Densities of states near the Fermi level for a set of crystals that contain tantalum

The table below lists the densities of states near the Fermi level of 11 crystals that contain tantalum, which we calculate with PBE in FLEUR MaX-R8.1. Before these calculations, the crystal structures are relaxed with PBEsol. The formula fixes the mean atomic mass, so this column does not depend on the calculations.

| crystal | structure | mean atomic mass (u) | DOS within 0.2 eV of the Fermi level (states/eV per atom) |
|---|---|---|---|
| ZrTaC2 | P4/mmm | 74.0 | 0.28 |
| BaTaS3 | P6_3/mmc | 82.9 | 0.28 |
| TiTa3C4 | Pm-3m | 79.8 | 0.29 |
| Ta2WN3 | P-6 | 98.0 | 0.37 |
| KTaSe3 | cubic perovskite | 91.4 | 0.41 |
| Ta2V2CN3 | C2/m | 64.7 | 0.44 |
| TaWMoP3 | R3 | 92.3 | 0.48 |
| ZrTa2Ge3 | P-3m1 | 111.8 | 0.53 |
| Ta2SeS | P-6m2 | 118.2 | 0.65 |
| TaSn | P6_3/mmc | 149.8 | 0.96 |
| Sc2TaNbAg4 | Pmm2 | 99.4 | 1.14 |

Crystals with a higher mean atomic mass tend to have a higher density of states near the Fermi level as well, though the relation is not strict. BaTaS3 and Ta2V2CN3 go against this tendency: BaTaS3 has the higher mean atomic mass (82.9 u against 64.7 u), yet its density of states near the Fermi level is lower (0.28 states/eV per atom against 0.44 states/eV per atom).

Splitting the table, we find a mean density of states near the Fermi level of 0.34 states/eV per atom for the 3 crystals that contain carbon and of 0.60 states/eV per atom for the rest. With 98.0 u and 99.4 u, the mean atomic mass of Ta2WN3 and Sc2TaNbAg4 is almost equal, while the density of states near the Fermi level is 0.37 states/eV per atom for Ta2WN3 and 1.14 states/eV per atom for Sc2TaNbAg4.